In this example, VASP 6.6.1 and G0W0@PBE were used to calculate the band gaps for 12 crystals that contain magnesium, and the results are collected in the table below. These calculations start from structures that had already been relaxed with PBE. The mean atomic mass in the table is not a calculated result. It follows directly from the chemical formula.

| crystal | structure | band gap (eV) | mean atomic mass (u) |
|---|---|---|---|
| MgTiO3 | R3m | 3.25 | 24.0 |
| Mg2SiSnO6 | R3 | 5.47 | 29.1 |
| MgZn3O4 | P-43m | 2.27 | 35.6 |
| Mg2Ge | antifluorite | 0.55 | 40.4 |
| MgZn2CdO4 | P3m1 | 1.19 | 41.4 |
| MgZnCdO3 | Imm2 | 1.70 | 41.7 |
| Mg4Se3S | Pm-3m | 2.97 | 45.8 |
| CsMgCl3 | P6_3/mmc | 7.74 | 52.7 |
| MgHf2ZnO6 | R3 | 5.62 | 54.3 |
| CaMg2Sb2 | P-3m1 | 1.55 | 66.4 |
| MgTe | wurtzite | 3.56 | 76.0 |
| MgPb2SeS2 | Imm2 | 1.16 | 97.0 |

Next, look at mean atomic mass against band gap. Here the values do not follow any clear pattern. A quick scan shows that the band gap ranges from 0.55 eV for Mg2Ge up to 7.74 eV for CsMgCl3.